A comparison of band gaps across crystals that contain chlorine

For 9 crystals that contain chlorine, we collect here the band gaps as obtained from RPBE calculations carried out in GPAW. The crystal structures entering these calculations had been relaxed with PBE+D3(BJ) in a prior step. The mean atomic mass simply reflects the formula of each crystal and is not a calculated result. The band gaps given by RPBE are usually somewhat smaller than the measured ones.

```
crystal    structure  mean atomic mass (u)  band gap (eV)
CdHgCl4         C2/m                  75.8            2.5
InCuCl2F2       P4mm                  47.9            0.0
GaCuCl2F2       P4mm                  40.4            0.0
TiCl4           C2/c                  37.9            2.4
HfCl4           C2/c                  64.1            3.9
Ti2I3Cl3          Pm                  72.8            0.0
SnCl4           C2/c                  52.1            2.3
ZrCl4           C2/c                  46.6            3.5
TaSbCl8         Cmmm                  58.6            1.1
```

The series TiCl4 2.4 eV, ZrCl4 3.5 eV, HfCl4 3.9 eV shows the band gap rising at every step as one element descends its group. The mean atomic mass does not follow the band gap in any recognizable way across these crystals.